On the elastic constant C11, elastic constant C44 and transverse speed of sound of crystals that contain gallium

Calculations with PET-MAD-S 1.6 in UPET provide the elastic constant C11, elastic constant C44 and transverse speed of sound of the 6 crystals that contain gallium gathered in the table below.

```
crystal    structure  C11 (GPa)  C44 (GPa)  transverse speed of sound (km/s)
YAlGa2N4         R3m      413.4     106.11                              4.21
GaCu2BS4         I-4      132.1      62.47                              3.30
ScGaN2          P3m1      252.1      58.87                              3.65
Ga2InP3        I-4m2      138.8      55.49                              3.13
Al3Ga4As7        R3m      127.1      35.31                              2.95
GaInSb2         P3m1       79.7      20.16                              2.10
```

Among these crystals the elastic constant C11 is highest for YAlGa2N4, at 413.4 GPa, and lowest for GaInSb2, at 79.7 GPa. Comparing the transverse speed of sound with the elastic constant C11, one finds that the two mostly rise together, a higher transverse speed of sound going with a higher elastic constant C11 in most of the table. The tendency does not hold everywhere. Compared with Ga2InP3, GaCu2BS4 has the higher transverse speed of sound (3.30 km/s against 3.13 km/s) but an elastic constant C11 that is lower, 132.1 GPa against 138.8 GPa.